Niobium vacancies and their calculated outward shift of the neighbours, defect formation energy, maximum shift of a host atom and density of states near the Fermi level

Here we collect 9 niobium vacancies together with their outward shift of the neighbours, defect formation energy, maximum shift of a host atom and density of states near the Fermi level. Every value was calculated with PBE, using VASP 6.6.1.

```
crystal  crystal structure                        defect  mean outward shift of neighbours (Å)  defect formation energy (eV)  max. shift of a host atom (Å)  DOS within 0.4 eV of the Fermi level (states/eV per atom)
Nb2AlC            P6_3/mmc  Nb vacancy, cell of 31 atoms                                -0.004                         3.975                           0.08                                                       0.40
NbMn2Al            Heusler  Nb vacancy, cell of 31 atoms                                -0.102                         2.876                           0.10                                                       0.75
Nb2InC            P6_3/mmc  Nb vacancy, cell of 31 atoms                                 0.003                         3.142                           0.08                                                       0.46
Nb3Os                Pm-3n  Nb vacancy, cell of 31 atoms                                -0.032                         3.466                           0.27                                                       0.78
HfNbCN                P3m1  Nb vacancy, cell of 35 atoms                                 0.091                         5.242                           0.13                                                       0.24
TaNb3C4              Pm-3m  Nb vacancy, cell of 31 atoms                                 0.012                         4.544                           0.07                                                       0.34
NbSnS2            P6_3/mmc  Nb vacancy, cell of 31 atoms                                 0.001                         5.062                           0.12                                                       0.46
ScNbH2                Pmmm  Nb vacancy, cell of 31 atoms                                -0.125                         2.134                           0.21                                                       0.48
NbCo2          cubic Laves  Nb vacancy, cell of 23 atoms                                -0.050                         2.265                           0.31                                                       1.50
```

The outward shift of the neighbours is largest for the Nb vacancy in HfNbCN, at 0.091 Å, and smallest for the Nb vacancy in ScNbH2, at -0.125 Å. As a rule of thumb, a larger outward shift of the neighbours goes with a higher defect formation energy in this table, with some exceptions.

The Nb vacancy in Nb2InC and the Nb vacancy in Nb2AlC go against the tendency. Although the outward shift of the neighbours of the Nb vacancy in Nb2InC is larger (0.003 Å versus -0.004 Å), its defect formation energy is lower than that of the Nb vacancy in Nb2AlC (3.142 eV versus 3.975 eV). If we take the 4 crystals that contain carbon, their outward shift of the neighbours averages 0.025 Å. For the rest of the table the average is -0.062 Å.

Defect energies are for atoms exchanged with the pure elements, and the defects are neutral.